# Table of mean nearest-neighbour distance and density for crystals that contain titanium

For 10 crystals that contain titanium, the table gives the mean nearest-neighbour distance and density as we calculate them with PBE, using VASP. The formula alone gives the mean atomic mass, so this column is not a calculated result.

| crystal | mean nearest-neighbour distance (Å) | mean atomic mass (u) | density (g/cm³) |
|---|---|---|---|
| TiO2 (P6_222) | 1.822 | 26.62 | 2.192 |
| TiFe3O6 (R3) | 1.919 | 31.14 | 4.975 |
| CaTiO3 (Imma) | 2.043 | 27.19 | 3.929 |
| Ti2V2WC5 (R3m) | 2.127 | 44.15 | 7.510 |
| TiNb2CN2 (I4mm) | 2.154 | 45.62 | 7.136 |
| Ti3Nb2C2N3 (R3m) | 2.167 | 39.55 | 6.366 |
| Hf2Ti2CN3 (R-3m) | 2.205 | 63.34 | 9.651 |
| HfTiCo3Si3Ge (Pm) | 2.393 | 62.23 | 7.584 |
| TiTaSi2 (Pmmm) | 2.598 | 71.25 | 7.741 |
| TiWSi4 (C2/m) | 2.637 | 57.34 | 6.829 |

Sorting the rows by mean atomic mass shows that the density mostly grows along with it, so a higher mean atomic mass tends to mean a higher density. TiWSi4 and Ti2V2WC5 go against this tendency: TiWSi4 has the higher mean atomic mass (57.34 u against 44.15 u), yet its density is lower, 6.829 g/cm³ against 7.510 g/cm³. Although the atoms of TiWSi4 are heavier, it is the less dense of the two because they take up more room, with a volume per atom of 13.94 Å³ against 9.76 Å³ for Ti2V2WC5. The 3 crystals that contain oxygen have a mean density of 3.699 g/cm³, the others one of 7.545 g/cm³. The density ranges from 2.192 g/cm³ for TiO2 to 9.651 g/cm³ for Hf2Ti2CN3.